**A table of Poisson's ratio and transverse speed of sound for crystals that contain cobalt**

Using MACE-MPA-0 in MACE 0.3.16, we calculated the Poisson's ratio and transverse speed of sound of 16 crystals that contain cobalt, and the results are listed below.

```
crystal       structure  Poisson's ratio  transverse speed of sound (km/s)
CrBe2Co         Heusler           0.2655                             4.085
MgFeCo2          P4/mmm           0.2704                             3.280
Al2CoRh            Imm2           0.2714                             3.864
HfCoNiSi2          C2/m           0.2855                             3.152
CoNiMo6B6          C2/m           0.2905                             4.492
CoNi2Cu            P2/m           0.3005                             3.125
Al3CoIr2          P-3m1           0.3020                             3.065
Co2NiCu           P-6m2           0.3147                             2.981
FeCoPt             Imm2           0.3252                             2.475
YCoIr4             Cmmm           0.3385                             2.262
CoAg3             P-6m2           0.3514                             1.844
Co3Ni4Si4          P3m1           0.3583                             2.999
Fe4CoNi3            R3m           0.3674                             2.368
CoPtSi4            R-3m           0.3797                             2.489
CoPt3Si8           Pmmm           0.4084                             1.941
Co2PtRu2Si10        R3m           0.4427                             1.782
```

The table spans transverse speed of sound values from 1.782 km/s for Co2PtRu2Si10 up to 4.492 km/s for CoNiMo6B6. On the whole, transverse speed of sound and Poisson's ratio pull in opposite directions here: where the transverse speed of sound is higher, the Poisson's ratio is usually lower.

Counterexample: CoNiMo6B6, transverse speed of sound 4.492 km/s, Poisson's ratio 0.2905, against MgFeCo2, transverse speed of sound 3.280 km/s, Poisson's ratio 0.2704. The transverse speed of sound is higher for CoNiMo6B6, the Poisson's ratio higher. The 4 crystals that contain platinum have a mean transverse speed of sound of 2.172 km/s. The rest average 3.126 km/s.